The table lists 8 crystals of space group P-6m2 that contain iodine with their lattice parameter a, band gap and density. All values were calculated with rVV10 in the unnamed plane-wave code.

```
crystal,a (Å),band gap (eV),density (g/cm³)
YPbSbI2,4.918,0.42,4.401
PbBiAsI2,4.731,0.00,5.468
YPbAsI2,4.645,0.64,4.646
YPbPI2,4.537,0.56,4.549
InPbAsI2,4.449,0.00,5.114
ScPbPI2,4.329,0.59,4.569
YPbI2N,3.954,0.00,6.233
Ga2IN,3.329,0.00,5.139
```

In the series YPbPI2 0.56 eV, YPbAsI2 0.64 eV, YPbSbI2 0.42 eV, one element moves down its group. The band gap does not change in one direction. The band gap and the density tend to move in opposite ways. A larger band gap usually comes with a lower density.

Among the departures from this tendency is YPbAsI2. Its band gap of 0.64 eV exceeds the 0.42 eV of YPbSbI2, whereas its density (4.646 g/cm³) is higher than the 4.401 g/cm³ found for YPbSbI2. Split the table in two. The 4 crystals that contain yttrium have a mean band gap of 0.41 eV. The remaining ones average 0.15 eV.